Calculations with PBEsol in VASP provided the formation energy, mean nearest-neighbour distance and density of 7 crystals of space group R-3m that contain carbon, which are listed in the table below.

```
crystal     formation energy (eV/atom)  mean nearest-neighbour distance (Å)  density (g/cm³)
V2SiC                          -0.5213                                2.154             5.24
ThGa2C                          0.1197                                2.099             8.57
Ta5Al2C3                       -0.6131                                2.309            12.24
Zr2Nb2MoC5                     -0.5771                                2.246             7.55
ThB2C                          -0.5589                                1.773             9.11
Zr2Hf2PC3                      -1.0697                                2.332             9.16
ScTiC2                         -0.5692                                2.198             4.39
```

The mean nearest-neighbour distance ranges from 1.773 Å for ThB2C to 2.332 Å for Zr2Hf2PC3. The formation energy and the mean nearest-neighbour distance tend to move in opposite directions: where the formation energy is higher, the mean nearest-neighbour distance is mostly smaller. The trend does not hold for V2SiC and ThB2C. Although the formation energy of V2SiC is higher, at -0.5213 eV/atom compared with -0.5589 eV/atom, its mean nearest-neighbour distance is larger: 2.154 Å against 1.773 Å. ThB2C and ScTiC2 have nearly the same formation energy, -0.5589 eV/atom and -0.5692 eV/atom, but clearly different values of mean nearest-neighbour distance, 1.773 Å and 2.198 Å.